## Computed band gap, surface energy, ionisation energy and electron affinity for films that contain oxygen

Using PBEsol in VASP, we computed the band gap, surface energy, ionisation energy and electron affinity of 10 films that contain oxygen. The table summarizes what came out.

| crystal | crystal structure | film | band gap (eV) | surface energy (J/m²) | ionisation energy (eV) | electron affinity (eV) |
|---|---|---|---|---|---|---|
| SnO2(100) | P4_2/mnm | 9.5 Å | 1.6 | 1.287 | 8.08 | 6.51 |
| HfSnO4(010) | Cmmm | 13.6 Å | 1.8 | 1.238 | 7.37 | 5.60 |
| SiGeO4(001) | P-42_1m | 5.6 Å | 2.9 | 1.212 | 8.03 | 5.12 |
| Ga2O3(100) | C2/m | 17.9 Å | 2.2 | 0.597 | 7.07 | 4.87 |
| MgZn2CdO4(11-20) | P3m1 | 5.0 Å | 1.4 | 1.009 | 5.68 | 4.24 |
| BSbO4(100) | I-4 | 9.6 Å | 2.4 | 1.133 | 6.60 | 4.20 |
| NbGaO4(100) | C2/m | 6.0 Å | 3.6 | 0.571 | 7.59 | 3.95 |
| ZrHfO4(010) | P2_1/c | 4.8 Å | 4.3 | 1.242 | 7.63 | 3.28 |
| ScAuO2(10-10) | P6_3/mmc | 13.9 Å | 1.9 | 0.778 | 5.16 | 3.28 |
| BeO(001) | P4_2/mnm | 12.1 Å | 5.5 | 1.913 | 7.02 | 1.51 |

In most rows, a larger band gap is paired with a smaller electron affinity. Treat this as a tendency, not a rule. SiGeO4(001) and ScAuO2(10-10) go against this tendency. The band gap of SiGeO4(001) (2.9 eV) is larger than that of ScAuO2(10-10) (1.9 eV), yet its electron affinity (5.12 eV) is larger than the electron affinity of ScAuO2(10-10) (3.28 eV). Of the crystals listed, SnO2(100) has the largest electron affinity (6.51 eV) and BeO(001) has the smallest electron affinity (1.51 eV).